We use GPAW with revPBE to calculate the band gaps of 12 crystals that contain oxygen. The table shows the results. The calculations use crystal structures that we relax beforehand with PBE. The mean atomic mass does not come from the calculations. It follows directly from the chemical formula.

\begin{tabular}{lrr}
\hline
crystal & band gap (eV) & mean atomic mass (u) \\
\hline
SiO2 (C222\_1) & 6.32 & 20 \\
SiO2 (P4\_12\_12) & 5.74 & 20 \\
HfSi2O6 (C222) & 5.21 & 37 \\
Ba2TaBiO6 (Fm-3m) & 2.68 & 76 \\
AlGa3O6 (Cm) & 2.50 & 33 \\
Sr2TiSnO6 (Pmm2) & 2.40 & 44 \\
MgCdCo4O8 (F-43m) & 0.64 & 36 \\
Rh2O3 (R-3c) & 0.55 & 51 \\
Co3O4 (Fd-3m) & 0.39 & 34 \\
Mg2NbGeO6 (R3) & 0.00 & 31 \\
Li4MnCuO4 (P2/m) & 0.00 & 21 \\
Li4CoCuO4 (P2/m) & 0.00 & 21 \\
\hline
\end{tabular}

For the band gap, we find a mean of 5.76 eV among the 3 crystals that contain silicon and a mean of 1.02 eV among the others. We find no clear connection between the mean atomic mass and the band gap of these crystals.